Calculated band gap and effective hole mass for crystals that contain hafnium

I calculated the band gap and effective hole mass of 11 crystals that contain hafnium with vdW-DF-C09 in SIESTA, and the results are in the table below. The mean atomic mass needs no calculation of this kind, since it follows from the formula of each crystal. Some of these crystals exist only on paper, and calculations like these don't show which of them can actually be made.

```
crystal         structure  band gap (eV)  mean atomic mass (u)  hole mass (mₑ)
Mg2HfTiO6          P4/mmm          0.898                 37.10           1.609
HfCdMoO6             P312          2.034                 53.65           1.141
SrHfSnPbO6         P4/mmm          1.625                 68.80           1.473
ZrHf2S6              C2/m          0.615                 71.17           0.578
HfPtS4               P2/m          0.551                 83.64           0.523
ZrHf2Se3S3             Cm          0.430                 86.81           0.344
ZrHf2TeSeS4            Cm          0.312                 87.00           0.418
HfI2F2               Cmmm          1.231                 94.06           0.720
ZrHf2Se5S            P3m1          0.358                 97.24           0.300
ZrHfSe4             P-4m2          0.314                 97.60           0.269
HfPtSi       half-Heusler          1.323                133.89           0.454
```

- The smallest band gap belongs to ZrHf2TeSeS4, at 0.312 eV. The largest belongs to HfCdMoO6, at 2.034 eV.
- Looking down the columns, the crystals with the larger effective hole mass usually also have the larger band gap.
- This does not hold for Mg2HfTiO6 and HfCdMoO6. Although Mg2HfTiO6 has a larger effective hole mass, 1.609 mₑ against 1.141 mₑ, its band gap of 0.898 eV is smaller than the 2.034 eV of HfCdMoO6.
- Of ZrHf2S6 and HfPtSi, ZrHf2S6 has the larger effective hole mass, 0.578 mₑ to 0.454 mₑ, and still its band gap (0.615 eV) is smaller than that of HfPtSi (1.323 eV). So this pair breaks the tendency too.